## Calculated change in volume per atom and distance to the site's neighbours of point defects in crystals that contain magnesium

In this section we turn to 11 point defects in crystals that contain magnesium, whose change in volume per atom and distance to the site's neighbours were calculated with PBEsol using VASP 6.6.1 and are set out in the table below.

| crystal | crystal structure | defect | change in volume (%) | mean distance to neighbours (Å) |
|---|---|---|---|---|
| Mg4CoO5 | R-3m | 20% N | -3.018 | 2.0477 |
| MgCd3 | P6_3/mmc | Li-doped, cell of 24 atoms | -1.349 | 3.0309 |
| Li2MgTl | Heusler | 6.25% Zn | -0.828 | 2.8310 |
| MgHfB4 | Pmmm | Li-doped, cell of 24 atoms | -0.784 | 2.4776 |
| MgZnCdO3 | P3m1 | Cu-doped, cell of 24 atoms | 0.001 | 2.1587 |
| MgZn2O3 | Cm | Al-doped, cell of 36 atoms | 0.027 | 1.8022 |
| MgZn3O4 | Pmm2 | 12.5% N | 0.698 | 1.9764 |
| Mg2Zn2SeS3 | P3m1 | 8.33% Sb, +1.6% biaxial strain in the (0001) plane | 1.896 | 2.6383 |
| MgO | rock salt | 6.25% F | 3.457 | 2.2190 |
| CaMg4O5 | R-3m | 20% P | 14.818 | 2.5722 |
| MgBC | P-6m2 | 25% Cl | 24.506 | 2.5176 |

If one sets the distance to the site's neighbours against the change in volume per atom, no consistent pattern emerges for these crystals. A mean distance to the site's neighbours of 2.1294 Å is found for the 6 crystals that contain oxygen, and of 2.6991 Å for the rest.